Listed here are volume per atom and density for 6 crystals of space group P4/nmm. The values were obtained from calculations with LDA in JDFTx 1.7.0.

| crystal | volume per atom (Å³) | density (g/cm³) |
|---|---|---|
| InBi | 28.14 | 9.554 |
| BaBrF | 23.53 | 5.557 |
| SrHI | 23.50 | 5.076 |
| BaHCl | 21.48 | 4.478 |
| SnO | 16.62 | 6.730 |
| CaHCl | 15.24 | 2.780 |

In general, the density is higher where the volume per atom is larger. One exception is given by SrHI and SnO, with values of volume per atom of 23.50 Å³ and 16.62 Å³ and values of density of 5.076 g/cm³ and 6.730 g/cm³. Here the crystal with the larger volume per atom, SrHI, has the lower density. In g/cm³, density equals 1.6605 times the mean atomic mass in u over the volume per atom in Å³. The volume per atom is largest for InBi and smallest for CaHCl, with values of 28.14 Å³ and 15.24 Å³ respectively.